**Calculated elastic constant C11, lattice parameter a and transverse speed of sound for crystals with the Heusler structure**

Calculated data: elastic constant C11, lattice parameter a and transverse speed of sound of 12 crystals with the Heusler structure. Method: PET-MAD-S 1.6. Program: UPET 0.3.1.

| crystal | C11 (GPa) | a (Å) | transverse speed of sound (km/s) |
|---|---|---|---|
| NbAgRu2 | 249.31 | 6.22 | 2.32 |
| TiTaRu2 | 271.40 | 6.25 | 2.69 |
| LiAlAg2 | 100.00 | 6.29 | 2.36 |
| Ba2AuP | 87.81 | 7.88 | 1.81 |
| TaNbMo2 | 275.09 | 6.45 | 2.53 |
| AlCuRu2 | 364.39 | 5.92 | 2.99 |
| RuWMo2 | 291.08 | 6.25 | 2.20 |
| Al2CoRu | 346.25 | 5.82 | 4.20 |
| TiNbMo2 | 213.41 | 6.42 | 2.16 |
| TaNb2W | 191.15 | 6.54 | 1.80 |
| LaZnHg2 | 81.01 | 7.21 | 0.66 |
| TaWMo2 | 335.55 | 6.39 | 2.61 |

The largest lattice parameter a is that of Ba2AuP, at 7.88 Å. The smallest lattice parameter a is that of Al2CoRu, at 5.82 Å. There is a tendency here. Crystals with a higher transverse speed of sound usually have a smaller lattice parameter a. An example that breaks the trend is TaNbMo2, whose transverse speed of sound of 2.53 km/s is higher than the 2.20 km/s of RuWMo2, but whose lattice parameter a of 6.45 Å is larger than the 6.25 Å of RuWMo2. TaWMo2 and NbAgRu2 do not follow the trend either. The transverse speed of sound of TaWMo2 (2.61 km/s) is higher than that of NbAgRu2 (2.32 km/s), but the lattice parameter a of TaWMo2 (6.39 Å) is larger than the lattice parameter a of NbAgRu2 (6.22 Å). The 5 crystals that contain ruthenium have a mean lattice parameter a of 6.09 Å. The others have a mean lattice parameter a of 6.74 Å.